### Calculated maximum gap near the Fermi level and maximum shift of a host atom of point defects in crystals that contain zirconium

Using VASP 6.6.1 with PBEsol, maximum gap near the Fermi level and maximum shift of a host atom were computed for 11 point defects in crystals that contain zirconium, and these values make up the table below.

\begin{tabular}{lrrrr}
\hline
crystal & crystal structure & defect & max. gap near the Fermi level (eV) & max. shift of a host atom (Å) \\
\hline
ZrHf3O8 & Pmm2 & O interstitial, cell of 25 atoms & 4.115 & 0.66 \\
ZrTi3O8 & Pm & O vacancy (site 5 of 8), cell of 23 atoms & 2.318 & 0.36 \\
ZrO2 & P4\_2/nmc & Zr vacancy, −1.2\% biaxial strain in the (001) plane, cell of 23 atoms & 3.219 & 0.28 \\
Zr3TiO8 & I-42m & Ti interstitial, cell of 25 atoms & 2.164 & 0.24 \\
ZrHfGe2O8 & I-4m2 & Zr-on-Ge antisite (site 2 of 2), cell of 36 atoms & 4.221 & 0.16 \\
ZrTiO4 & I-4m2 & Zr-on-Ti antisite, −1\% biaxial strain in the (001) plane, cell of 30 atoms & 2.600 & 0.13 \\
ZrHfN2O & Cm & N vacancy (site 4 of 6), cell of 29 atoms & 1.003 & 0.10 \\
ZrHfSe2O2 & Pmm2 & Zr-on-Hf antisite, cell of 24 atoms & 0.662 & 0.04 \\
Zr2HfTiO8 & I-4 & Hf-on-Zr antisite (8-fold site), cell of 24 atoms & 3.369 & 0.02 \\
ZrHfO4 & P2\_1 & Zr-on-Hf antisite, cell of 24 atoms & 3.951 & 0.02 \\
ZrHf2TiO8 & P-42m & Zr-on-Hf antisite, cell of 24 atoms & 3.397 & 0.02 \\
\hline
\end{tabular}

Reading down the column, the Zr-on-Ge antisite in ZrHfGe2O8 has the largest maximum gap near the Fermi level, 4.221 eV, and the Zr-on-Hf antisite in ZrHfSe2O2 the smallest, 0.662 eV. Plotted against each other, maximum gap near the Fermi level and maximum shift of a host atom would show no clear trend in this table.